With PET-MAD-S 1.6 in UPET, the volume per atom and density were calculated for 9 crystals of space group P-43m. The table collects the results. The column for mean atomic mass comes straight from the formula of each crystal, not from the calculations.

```
crystal,volume per atom (Å³),density (g/cm³),mean atomic mass (u)
GaIn3Bi4,36.803,7.050,156
Hg4Se3S,28.852,7.707,134
Cd4Se3S,27.925,5.342,90
Li2Zn3Te4,26.551,5.006,80
In3BP4,21.388,4.650,60
Ca4Cl5F3,21.055,2.593,33
Zn4SeO3,14.014,5.754,49
Si3GeC4,10.732,3.963,26
SiC7,6.871,3.388,14
```

- As a tendency, density and mean atomic mass rise together. Entries with a higher density generally show a higher mean atomic mass.
- Not every pair follows this. Zn4SeO3 has a higher density than Li2Zn3Te4, 5.754 g/cm³ against 5.006 g/cm³, yet its mean atomic mass is lower: 49 u against 80 u.
- Because density is mean atomic mass over volume per atom, Li2Zn3Te4 can be less dense than Zn4SeO3 while having the heavier atoms. Each atom of Li2Zn3Te4 occupies 26.551 Å³, whereas in Zn4SeO3 it occupies 14.014 Å³.